Calculated band gap, effective hole mass and effective electron mass of crystals that contain thallium

Calculations with mBJ in VASP 6.6.1 give the band gap, effective hole mass and effective electron mass listed below for 7 crystals that contain thallium. Before these calculations, the structures were relaxed with PBEsol. Unlike the other columns, the mean atomic mass is not calculated but taken from the formula.

```
crystal     structure  band gap (eV)  mean atomic mass (u)  hole mass (mₑ)  electron mass (mₑ)
MgZnTl2H6       Fm-3m           1.91                    50           0.519               0.291
Hf2TlSbO6        Amm2           3.58                    78           0.809               0.432
CsTlF2         P4/mmm           4.35                    94           0.863               0.500
LuTlTe2        I4/mcm           1.31                   159           0.418               0.305
KTlO             C2/m           2.14                    86           1.578               0.491
Tl2SnSe3          P-1           1.00                   127           0.396               0.370
GaInTl2Se4      I-42m           1.06                   114           0.501               0.462
```

The largest effective hole mass in the table belongs to KTlO, at 1.578 mₑ, and the smallest to Tl2SnSe3, at 0.396 mₑ. On the whole, a larger band gap goes together with a larger effective hole mass in this table. An exception is found in Hf2TlSbO6 and KTlO: although the band gap of Hf2TlSbO6 is larger (3.58 eV against 2.14 eV), its effective hole mass is smaller than that of KTlO (0.809 mₑ against 1.578 mₑ).